Maximum gap near the Fermi level, distance to the site's neighbours, maximum atomic spin moment and change in volume per atom of point defects in crystals that contain nitrogen

We calculate the maximum gap near the Fermi level, distance to the site's neighbours, maximum atomic spin moment and change in volume per atom of 7 point defects in crystals that contain nitrogen with PBEsol in GPAW and collect the values in the table below.

| crystal | crystal structure | defect | max. gap near the Fermi level (eV) | mean distance to neighbours (Å) | max. spin moment of an atom (μB) | change in volume (%) |
|---|---|---|---|---|---|---|
| Si3Ge3N8 | Pm | C-doped, cell of 28 atoms | 2.34 | 1.86 | 0.242 | 1.107 |
| Ge3N4 | P6_3/m | 12.5% C | 0.94 | 1.89 | 0.239 | 2.087 |
| SiGeN2O | Cc | F-doped, cell of 30 atoms | 1.80 | 2.06 | 0.217 | 2.054 |
| Mg4TiN4 | P-43m | 25% C | 1.07 | 2.22 | 0.217 | 4.123 |
| AlN | wurtzite | 12.5% Zn | 3.45 | 1.99 | 0.109 | 1.637 |
| AlBN2 | Pmc2_1 | Si-doped, cell of 32 atoms | 2.37 | 1.81 | 0.101 | 2.765 |
| Si3N4 | I-43d | 16.7% In | 2.98 | 2.02 | 0.064 | 9.908 |

- The maximum gap near the Fermi level and the maximum atomic spin moment largely move in opposite directions.
- Compare C-doped Si3Ge3N8 with Mg4TiN4 with 25% C: C-doped Si3Ge3N8 has the larger maximum gap near the Fermi level (2.34 eV versus 1.07 eV) but the larger maximum atomic spin moment (0.242 μB versus 0.217 μB).
- Of the crystals, 3 contain germanium. Their mean maximum atomic spin moment is 0.233 μB, compared with 0.123 μB for the rest.
- C-doped Si3Ge3N8 has the largest maximum atomic spin moment in the table, 0.242 μB, and Si3N4 with 16.7% In the smallest, 0.064 μB.
- Nearly equal maximum gaps near the Fermi level, 2.34 eV for C-doped Si3Ge3N8 and 2.37 eV for Si-doped AlBN2, come with maximum atomic spin moments that differ clearly, 0.242 μB and 0.101 μB.